# Crystals of the Cu3Au type: density, formation energy and mean nearest-neighbour distance

This table holds calculated density, formation energy and mean nearest-neighbour distance for 20 crystals of the Cu3Au type. The method was PET-OMAD-S, run in UPET. Bear in mind that the mean atomic mass is not a computed value. The formula fixes it.

| crystal | density (g/cm³) | mean atomic mass (u) | formation energy (eV/atom) | mean nearest-neighbour distance (Å) |
|---|---|---|---|---|
| Pd3Ir | 14.8 | 127.87 | 0.133 | 2.725 |
| TaZn3 | 10.8 | 94.27 | -0.104 | 2.734 |
| TaIr3 | 21.5 | 189.40 | -0.691 | 2.745 |
| HfRh3 | 13.7 | 121.81 | -0.747 | 2.751 |
| TiPt3 | 17.8 | 158.28 | -0.882 | 2.756 |
| AuPt3 | 21.0 | 195.55 | 0.053 | 2.796 |
| CuAu3 | 17.4 | 163.61 | -0.027 | 2.807 |
| AgW3 | 17.5 | 164.85 | 0.555 | 2.808 |
| Ta3Cu | 15.5 | 151.60 | 0.127 | 2.840 |
| Au3Pd | 17.8 | 174.33 | -0.080 | 2.844 |
| GaAu3 | 16.4 | 165.16 | -0.059 | 2.869 |
| CaAg3 | 7.7 | 90.92 | -0.117 | 3.028 |
| KAg3 | 7.2 | 90.68 | 0.333 | 3.090 |
| ScIn3 | 7.4 | 97.35 | -0.372 | 3.145 |
| CaLi3 | 1.0 | 15.22 | 0.053 | 3.332 |
| AgPb3 | 11.3 | 182.37 | 0.121 | 3.357 |
| NaPb3 | 9.4 | 161.15 | -0.130 | 3.432 |
| BaHg3 | 10.4 | 184.78 | -0.377 | 3.464 |
| Ca3Ag | 3.1 | 57.03 | -0.018 | 3.519 |
| K3Ag | 2.1 | 56.29 | 0.189 | 3.977 |

On the whole, a crystal with a higher density has a smaller mean nearest-neighbour distance. This is a tendency, not a law. Compare Au3Pd and TaZn3. Au3Pd has the higher density, 17.8 g/cm³ against 10.8 g/cm³. But its mean nearest-neighbour distance, 2.844 Å, is larger than the 2.734 Å of TaZn3.